Crystals that contain cobalt: mean nearest-neighbour distance and density

Using SevenNet with SevenNet-0, we computed the mean nearest-neighbour distance and density of 11 crystals that contain cobalt. The table gives the values. The mean atomic mass in the table was taken from the formula, not calculated.

| crystal | structure | mean atomic mass (u) | mean nearest-neighbour distance (Å) | density (g/cm³) |
|---|---|---|---|---|
| Al3CoPtRu | P4mm | 73 | 2.5458 | 9.1 |
| FeCo | R-3m | 57 | 2.5121 | 8.4 |
| Co3Ir | P-6m2 | 92 | 2.5114 | 12.6 |
| Co3Ir2 | R-3m | 112 | 2.5014 | 15.0 |
| MnGaCo2 | Heusler | 61 | 2.4785 | 8.6 |
| Co2PI | P-6m2 | 69 | 2.4330 | 6.8 |
| CoGe | C2/m | 66 | 2.4016 | 8.2 |
| CoCuGe2 | Pmn2_1 | 67 | 2.3828 | 8.0 |
| Co2Si3 | P-4c2 | 40 | 2.2399 | 5.5 |
| Zn2Co3Ni3C2 | R-3m | 51 | 2.0269 | 7.9 |
| CaCdCo4O8 | F-43m | 37 | 1.9840 | 5.6 |

Of the crystals in the table, Co3Ir2 had the highest density (15.0 g/cm³) and Co2Si3 the lowest density (5.5 g/cm³). On the whole, the mean nearest-neighbour distance tended to be larger where the density was higher. Comparing Co3Ir2 with Al3CoPtRu gave an exception. Co3Ir2 had a higher density, 15.0 g/cm³ against 9.1 g/cm³, and still a mean nearest-neighbour distance that was smaller, 2.5014 Å against 2.5458 Å.